Calculated density, mean nearest-neighbour distance and formation energy for crystals of space group Pm

The following table gives calculated values of density, mean nearest-neighbour distance and formation energy for 7 crystals of space group Pm. All calculations used PBEsol and were run in the unnamed code.

```
crystal,density (g/cm³),mean nearest-neighbour distance (Å),formation energy (eV/atom)
Co2Ni2SiGe3,7.9,2.30,-0.405
Hf3Nb2Cr3N8,10.1,2.11,-1.182
HfTi2TaO8,7.2,1.98,-3.103
Ni4CuAgSb2,9.8,2.55,-0.028
SiGe18Pb,5.5,2.46,0.049
Ba2SrPb3O9,8.0,2.26,-1.727
Ni3PtSi2Ge2,9.0,2.33,-0.513
```

In general, the higher the formation energy, the larger the mean nearest-neighbour distance, although the trend is not strict. An exception: Co2Ni2SiGe3 has a higher formation energy than Ni3PtSi2Ge2 (−0.405 eV/atom and −0.513 eV/atom), but the mean nearest-neighbour distance of Co2Ni2SiGe3, 2.30 Å, is smaller than that of Ni3PtSi2Ge2, 2.33 Å. The mean nearest-neighbour distance is largest for Ni4CuAgSb2 and smallest for HfTi2TaO8, at 2.55 Å and 1.98 Å respectively.